## Calculated effective hole mass and band gap for crystals that contain oxygen

We report the effective hole mass and band gap of 9 crystals that contain oxygen. All values were computed with PBEsol+D3(BJ) in GPAW 26.7.0.

```
crystal    structure  hole mass (mₑ)  band gap (eV)
LiAlO2          R-3m             1.7          6.473
ZnSnO2          I4mm             0.5          1.285
Li2CdGeO4       C2/m             1.4          2.039
Na3ClO         Pm-3m             1.6          2.222
Na3Li5O4       P-43m             1.6          3.559
Cu2O           Pn-3m             0.3          0.592
AlInCu2O4       P2/m             1.1          1.125
MgO        rock salt             0.8          4.885
LiGaO2          R-3m             1.5          3.939
```

Crystals with a larger band gap tend to have a larger effective hole mass. The trend is not strict. MgO and Na3ClO form an exception. MgO leads in band gap, with 4.885 eV against 2.222 eV. Its effective hole mass is smaller nonetheless, with 0.8 mₑ against 1.6 mₑ. The 4 crystals that contain lithium have a mean band gap of 4.003 eV. The remaining crystals average 2.022 eV. Calculations with PBEsol+D3(BJ) typically underestimate band gaps relative to measurement.